With LDA in CP2K 2026.2, the change in volume per atom, density of states near the Fermi level and distance to the site's neighbours were calculated for 7 point defects in crystals that contain tin. The results are listed in the table.

```
crystal   crystal structure                                            defect  change in volume (%)  DOS within 0.4 eV of the Fermi level (states/eV per atom)  mean distance to neighbours (Å)
Cu3Sn                  Pmmn                                          16.7% Ag                   5.6                                                       0.25                             2.79
CdSnSe2              P4/mmm                        Al-doped, cell of 32 atoms                  -0.3                                                       0.19                             2.67
SiGeSn2                P3m1                        As-doped, cell of 32 atoms                   0.8                                                       0.18                             2.66
Ge2Sn3                 R-3m                        As-doped, cell of 30 atoms                   0.6                                                       0.18                             2.64
SnO                  P4/nmm  12.5% N, +1.2% biaxial strain in the (001) plane                   0.2                                                       0.15                             2.18
SiGe3Sn2               P3m1                                          5.56% In                  -0.1                                                       0.10                             2.55
Si4Ge5Sn                R3m                        Al-doped, cell of 40 atoms                   0.4                                                       0.09                             2.41
```

On the whole, the density of states near the Fermi level is higher in crystals whose distance to the site's neighbours is larger. The trend is not without exceptions. One exception is SiGe3Sn2 with 5.56% In compared with SnO with 12.5% N: SiGe3Sn2 with 5.56% In has the larger distance to the site's neighbours of the two (2.55 Å against 2.18 Å), yet its density of states near the Fermi level is lower (0.10 states/eV per atom against 0.15 states/eV per atom). The crystals that contain silicon number 3. A mean density of states near the Fermi level of 0.12 states/eV per atom is found for them, against 0.19 states/eV per atom for the rest.